This page collects calculated ionisation energy, minimum direct gap and electron affinity for 10 films that contain gallium. The calculations used PBE as implemented in GPAW 26.7.0. Structures come from an earlier relaxation with r2SCAN.

| crystal | crystal structure | film | ionisation energy (eV) | minimum direct gap (eV) | electron affinity (eV) |
|---|---|---|---|---|---|
| AlGaIn2P4(010) | Cm | 6.1 Å | 5.354 | 0.71 | 4.67 |
| AlGa2SbAs2(100) | I-4m2 | 8.2 Å | 4.758 | 0.87 | 3.97 |
| AlGa3P2N2(010) | Cm | 8.8 Å | 5.329 | 1.56 | 3.92 |
| AlGa2N3(100) | Imm2 | 6.3 Å | 5.716 | 2.10 | 3.76 |
| Al2GaSb2As(010) | Imm2 | 6.4 Å | 4.952 | 0.48 | 4.77 |
| Ga3Sb2As(010) | Imm2 | 19.0 Å | 4.539 | 0.32 | 4.22 |
| GaN(110) | zinc blende | 6.4 Å | 5.752 | 1.83 | 4.06 |
| Al2GaAs3(010) | Imm2 | 18.3 Å | 5.028 | 1.54 | 4.03 |
| GaP(110) | zinc blende | 17.5 Å | 5.266 | 1.80 | 4.12 |
| Al4GaAs5(010) | Cm | 4.0 Å | 5.583 | 2.07 | 3.66 |

Sorting by ionisation energy roughly sorts by minimum direct gap too: a higher ionisation energy mostly goes with a larger minimum direct gap. Compare AlGaIn2P4(010) and Al2GaAs3(010): the ionisation energy of AlGaIn2P4(010) is higher (5.354 eV against 5.028 eV), while its minimum direct gap of 0.71 eV is smaller than the 1.54 eV of Al2GaAs3(010).

At the two ends of the minimum direct gap range are AlGa2N3(100), with 2.10 eV, and Ga3Sb2As(010), with 0.32 eV. Similar ionisation energies do not imply similar minimum direct gaps: AlGaIn2P4(010) and AlGa3P2N2(010) have ionisation energies of 5.354 eV and 5.329 eV but minimum direct gaps of 0.71 eV and 1.56 eV. The mean minimum direct gap is 0.56 eV for the 3 crystals that contain antimony and 1.66 eV for all others.